Calculations with PBE in VASP were carried out for 13 films with (110) faces, and the resulting work function and density of states near the Fermi level are tabulated below. The crystal structures were relaxed with PBEsol before these calculations.

```json
[
  {"crystal": "IrRu(110)", "crystal structure": "P4/mmm", "film": "9.5 Å", "work function (eV)": 5.22, "DOS within 0.2 eV of the Fermi level (states/eV per atom)": 1.29},
  {"crystal": "Au(110)", "crystal structure": "fcc", "film": "10.1 Å", "work function (eV)": 4.96, "DOS within 0.2 eV of the Fermi level (states/eV per atom)": 0.32},
  {"crystal": "AlNi2Cu(110)", "crystal structure": "Pmm2", "film": "4.2 Å", "work function (eV)": 4.78, "DOS within 0.2 eV of the Fermi level (states/eV per atom)": 0.71},
  {"crystal": "Pt2SiGe(110)", "crystal structure": "P4mm", "film": "4.9 Å", "work function (eV)": 4.72, "DOS within 0.2 eV of the Fermi level (states/eV per atom)": 0.18},
  {"crystal": "Al2CoRu(110)", "crystal structure": "P4/mmm", "film": "4.1 Å", "work function (eV)": 4.71, "DOS within 0.2 eV of the Fermi level (states/eV per atom)": 1.43},
  {"crystal": "MnZn(110)", "crystal structure": "CsCl type", "film": "6.2 Å", "work function (eV)": 4.66, "DOS within 0.2 eV of the Fermi level (states/eV per atom)": 0.86},
  {"crystal": "NiSi(110)", "crystal structure": "Pnma", "film": "8.4 Å", "work function (eV)": 4.60, "DOS within 0.2 eV of the Fermi level (states/eV per atom)": 0.39},
  {"crystal": "Ta2Au(110)", "crystal structure": "–", "film": "14 Å, Au at the surface", "work function (eV)": 4.33, "DOS within 0.2 eV of the Fermi level (states/eV per atom)": 1.02},
  {"crystal": "Ti2ZnSi(110)", "crystal structure": "Pmmm", "film": "6.7 Å", "work function (eV)": 4.25, "DOS within 0.2 eV of the Fermi level (states/eV per atom)": 1.17},
  {"crystal": "Sn(110)", "crystal structure": "I4_1/amd", "film": "6.2 Å", "work function (eV)": 4.10, "DOS within 0.2 eV of the Fermi level (states/eV per atom)": 0.94},
  {"crystal": "ScRu(110)", "crystal structure": "CsCl type", "film": "11.2 Å", "work function (eV)": 4.05, "DOS within 0.2 eV of the Fermi level (states/eV per atom)": 0.79},
  {"crystal": "Li3Au(110)", "crystal structure": "Fm-3m", "film": "13.2 Å", "work function (eV)": 3.13, "DOS within 0.2 eV of the Fermi level (states/eV per atom)": 0.35},
  {"crystal": "Zr2CO(110)", "crystal structure": "P4/mmm", "film": "6.9 Å", "work function (eV)": 2.64, "DOS within 0.2 eV of the Fermi level (states/eV per atom)": 0.39}
]
```

No clear relation between the work function and the density of states near the Fermi level is seen in this table. A mean density of states near the Fermi level of 1.17 states/eV per atom is found for the 3 crystals that contain ruthenium, compared with 0.63 states/eV per atom for the rest.